Each row of the table is one of 6 crystals of three elements, and the columns give the minimum direct gap and volume per atom. All values come from calculations with LDA, run in CP2K.

```
crystal          minimum direct gap (eV)  volume per atom (Å³)
AlB3P4 (P-43m)                      0.97                13.384
AlBP2 (Amm2)                        1.00                18.472
Zn2TeS (Cm)                         1.37                22.787
Al5InP6 (C222)                      1.54                20.717
Al2InP3 (I-4m2)                     1.67                21.505
AlCuO2 (R-3m)                       2.55                 9.612
```

Knowing the volume per atom of a crystal in this set does not tell you much about its minimum direct gap. Of all crystals in the table, Zn2TeS has the largest volume per atom (22.787 Å³) and AlCuO2 the smallest (9.612 Å³).